Electron affinity, minimum direct gap, surface energy and ionisation energy across films that contain lead, calculated values

The table below lists the electron affinity, minimum direct gap, surface energy and ionisation energy of 18 films that contain lead, which I calculated with PBEsol in VASP.

```
crystal            crystal structure    film  electron affinity (eV)  minimum direct gap (eV)  surface energy (J/m²)  ionisation energy (eV)
CaPbS2(11-20)                   R-3m   6.1 Å                     3.6                     0.34                    0.8                    3.90
Pb4TeSe2S(100)                I4/mmm   6.2 Å                     3.3                     1.02                    0.2                    4.28
Pb5TeS4(110)                    I4/m  13.4 Å                     3.5                     0.87                    0.3                    4.32
SnPb4Te4Se(11-20)                R3m   6.8 Å                     4.1                     0.51                    0.5                    4.53
Sn2Pb3Te4Se(100)                I4mm   8.9 Å                     4.1                     0.47                    0.3                    4.54
Pb5Te2S3(11-20)                 R-3m   8.6 Å                     3.6                     1.14                    0.3                    4.64
Pb5TeSeS3(11-20)                 R3m   8.6 Å                     3.6                     1.16                    0.3                    4.69
Pb3Te2Se(10-10)                P-3m1   7.7 Å                     4.1                     0.65                    0.4                    4.70
Pb5Te3Se2(11-20)                R-3m   4.5 Å                     3.5                     1.19                    0.3                    4.72
Pb7Se2S5(110)                   C2/m   8.2 Å                     3.7                     1.04                    0.4                    4.73
Cd2Pb3Te5(100)                  C2/m  19.2 Å                     4.5                     0.70                    0.4                    4.88
CdPbS2(11-20)                   R-3m   4.0 Å                     3.2                     2.26                    0.3                    5.14
CdPbTeSe(11-20)                 P3m1   4.6 Å                     3.3                     2.23                    0.2                    5.20
HgPbS2(11-20)                    R3m   6.1 Å                     4.1                     1.44                    0.3                    5.42
ZrTiPb2O6(010)                  Amm2  16.0 Å                     3.1                     2.39                    0.8                    5.49
PbSO3(010)                    P2_1/m   5.3 Å                     2.9                     3.41                    0.3                    6.23
CaPbF4(010)                   P2_1/m   5.6 Å                     1.7                     4.69                    0.5                    6.33
PbBr2(100)                    rutile  17.6 Å                     4.1                     2.75                    0.1                    6.56
```

No crystal in the table exceeds PbBr2(100) in ionisation energy (6.56 eV), and none falls below CaPbS2(11-20) (3.90 eV). Ionisation energy and minimum direct gap broadly move together. Most crystals with a higher ionisation energy also have a larger minimum direct gap. One exception is Cd2Pb3Te5(100): its ionisation energy is higher than that of Pb5Te2S3(11-20) (4.88 eV against 4.64 eV), yet its minimum direct gap is smaller (0.70 eV against 1.14 eV). I split the table into the 10 crystals that contain tellurium and the remainder. The mean ionisation energy is 4.65 eV in the first group and 5.47 eV in the second.